### The Poisson's ratio, formation energy and mean nearest-neighbour distance of crystals of space group Cmm2

The table lists the Poisson's ratio, formation energy and mean nearest-neighbour distance of 9 crystals of space group Cmm2. The values were calculated with SevenNet-l3i5 in SevenNet. Not every crystal listed here is known to be possible to make. Calculations of this kind cannot decide this, and some of the crystals exist only on paper.

| crystal | Poisson's ratio | formation energy (eV/atom) | mean nearest-neighbour distance (Å) |
|---|---|---|---|
| Si2Ge3Sn2C | 0.3358 | 0.24 | 2.27 |
| Ba3Ti2SnO9 | 0.2359 | -2.79 | 2.13 |
| MnFe2NiB2 | 0.3165 | -0.32 | 2.13 |
| Mg2Bi3SbO12 | 0.2918 | -1.37 | 2.07 |
| Hf2TiNbO8 | 0.3218 | -3.09 | 2.04 |
| HfTiNb2O8 | 0.3381 | -2.81 | 2.04 |
| HfTiTaNbO8 | 0.3295 | -2.88 | 2.03 |
| HfTiTa2O8 | 0.3228 | -2.94 | 2.02 |
| SiGePb2O8 | 0.2928 | -1.35 | 1.91 |

In this table, the formation energy and the Poisson's ratio show no clear relation. HfTiNb2O8 has the highest Poisson's ratio in the table (0.3381). The lowest belongs to Ba3Ti2SnO9 (0.2359).